# Minimum direct gap and minimum optical phonon frequency of crystals of space group P-3m1

The table we put together listed the minimum direct gap and minimum optical phonon frequency of 7 crystals of space group P-3m1, all calculated with RPBE in SIESTA 5.4.2.

| crystal | minimum direct gap (eV) | min. optical phonon at Γ (cm⁻¹) |
|---|---|---|
| La2SO2 | 3.39 | 99.2 |
| GaInCu2O4 | 0.71 | 33.6 |
| ScGaCu2O4 | 1.25 | 49.7 |
| Mg2GeSe3 | 1.35 | 39.3 |
| Mg2HgSe3 | 0.88 | -36.2 |
| Mg2PbSe3 | 1.39 | 56.4 |
| Mg2CdSe3 | 1.61 | 53.3 |

On the whole, minimum direct gap and minimum optical phonon frequency moved together here. Where the minimum direct gap was larger, the minimum optical phonon frequency was mostly higher. An exception we marked was Mg2GeSe3. Its minimum direct gap of 1.35 eV was larger than the 1.25 eV of ScGaCu2O4, but its minimum optical phonon frequency of 39.3 cm⁻¹ came out lower than the 49.7 cm⁻¹ of ScGaCu2O4. The highest minimum optical phonon frequency in the table belonged to La2SO2 (99.2 cm⁻¹), and the lowest minimum optical phonon frequency belonged to Mg2HgSe3 (-36.2 cm⁻¹). As we went through the phonon table, we read each negative frequency as an imaginary one. That pointed to a structure that was not stable in this form.